## Calculated degree of spin polarisation near the Fermi level and maximum atomic spin moment of crystals that contain nickel

Values of degree of spin polarisation near the Fermi level and maximum atomic spin moment for 13 crystals that contain nickel are given below. They were calculated with VASP at the TPSS level. Relaxation of the structures was done earlier with PBEsol, not with the method used here.

| crystal | structure | degree of spin polarisation (%) | max. spin moment of an atom (μB) |
|---|---|---|---|
| MnFe2Ni2Pt3 | Pmmm | 40 | 3.327 |
| MnCoNi6 | Pmm2 | 61 | 3.187 |
| FeCoNiPd | Pmmm | 44 | 2.894 |
| FeCoNiPt | Pmmm | 34 | 2.893 |
| Fe2CoNi | P4/mmm | 75 | 2.707 |
| Fe2Co2Ni | R3m | 53 | 2.476 |
| FeNi | WC type | 55 | 2.456 |
| CoNi2Pd3 | Amm2 | 78 | 2.021 |
| CoNi6Pd | Pmm2 | 79 | 1.847 |
| CdNi3O4 | Pm-3m | 73 | 1.634 |
| NiPd | R-3m | 75 | 0.822 |
| Ni3Pd | Pmmm | 78 | 0.717 |
| Ni2Cu | I4/mmm | 70 | 0.490 |

CoNi6Pd has the highest degree of spin polarisation near the Fermi level in the table, at 79 %. FeCoNiPt has the lowest, at 34 %. Where the degree of spin polarisation near the Fermi level is higher, the maximum atomic spin moment is mostly smaller. CoNi2Pd3 and Ni2Cu go against this tendency. CoNi2Pd3 has the higher degree of spin polarisation near the Fermi level of the two (78 % against 70 %). Yet its maximum atomic spin moment is larger: 2.021 μB against 0.490 μB.